Table: median optical transition energy and extinction coefficient at 589 nm for crystals that contain indium

The table below lists the median optical transition energy and extinction coefficient at 589 nm of 7 crystals that contain indium, which I calculated with r2SCAN (shifted to the G0W0@r2SCAN gap) in VASP 6.6.1. Calculations of this kind leave open whether each of these crystals can be made. A few exist only on paper.

```json
[
  {"crystal": "AlGa4In3As8 (Pm)", "median optical transition energy (eV)": 4.508, "extinction coefficient at 589 nm": 0.23},
  {"crystal": "Sc2In2P3F3 (C2)", "median optical transition energy (eV)": 4.497, "extinction coefficient at 589 nm": 0.22},
  {"crystal": "AlGa4In3N8 (Pm)", "median optical transition energy (eV)": 7.763, "extinction coefficient at 589 nm": 0.16},
  {"crystal": "AlGa4In3P8 (Pm)", "median optical transition energy (eV)": 5.328, "extinction coefficient at 589 nm": 0.02},
  {"crystal": "Mg4GaInAg2S8 (Amm2)", "median optical transition energy (eV)": 7.964, "extinction coefficient at 589 nm": 0.00},
  {"crystal": "Mg2InAgS4 (I-42m)", "median optical transition energy (eV)": 7.815, "extinction coefficient at 589 nm": 0.00},
  {"crystal": "Sc2In2N3F3 (C2)", "median optical transition energy (eV)": 7.010, "extinction coefficient at 589 nm": 0.00}
]
```

If I compare two crystals from the table, the one with the higher extinction coefficient at 589 nm more often than not has the lower median optical transition energy. Not every pair fits. For AlGa4In3As8 and Sc2In2P3F3 the extinction coefficient at 589 nm is 0.23 and 0.22, the median optical transition energy 4.508 eV and 4.497 eV, so AlGa4In3As8 has the higher median optical transition energy in spite of its higher extinction coefficient at 589 nm. Of the crystals in the table, Mg4GaInAg2S8 has the highest median optical transition energy (7.964 eV) and Sc2In2P3F3 the lowest (4.497 eV). I find a fall in median optical transition energy at each step of AlGa4In3N8 7.763 eV, AlGa4In3P8 5.328 eV, AlGa4In3As8 4.508 eV, where one element is replaced by the one below it in the group.